We calculated the longitudinal speed of sound and Young's modulus of 12 crystals of three elements using r2SCAN as implemented in GPAW, and the results are collected in the following table.

```
crystal,longitudinal speed of sound (km/s),Young's modulus (GPa)
Zn4SeS3 (P-43m),5.2,91
TaNbTe8 (P422),3.1,60
GaTlTe2 (I4/mcm),2.5,37
CsGaS2 (C2/c),2.8,20
Ca2LiGa (Heusler),5.0,56
Ga3SbAs2 (P3m1),4.7,100
Al2SbAs (P3m1),5.3,92
LiZnP (half-Heusler),6.3,134
Sc3MnS4 (Pm-3m),6.9,143
LaAl3Ag2 (P6/mmm),5.2,137
Hg2SeS (R3m),3.1,37
NaLi2P (Heusler),6.6,73
```

The highest longitudinal speed of sound in the table is found for Sc3MnS4, at 6.9 km/s, and the lowest for GaTlTe2, at 2.5 km/s. The longitudinal speed of sound and the Young's modulus tend to increase together, so that crystals whose longitudinal speed of sound is higher mostly show a higher Young's modulus. This trend does not hold for every pair, however. Of NaLi2P and LaAl3Ag2, NaLi2P has the higher longitudinal speed of sound (6.6 km/s against 5.2 km/s), yet its Young's modulus (73 GPa) is lower than that of LaAl3Ag2 (137 GPa). Averaged over the 3 crystals that contain lithium, the longitudinal speed of sound is 6.0 km/s, compared with 4.3 km/s for the others.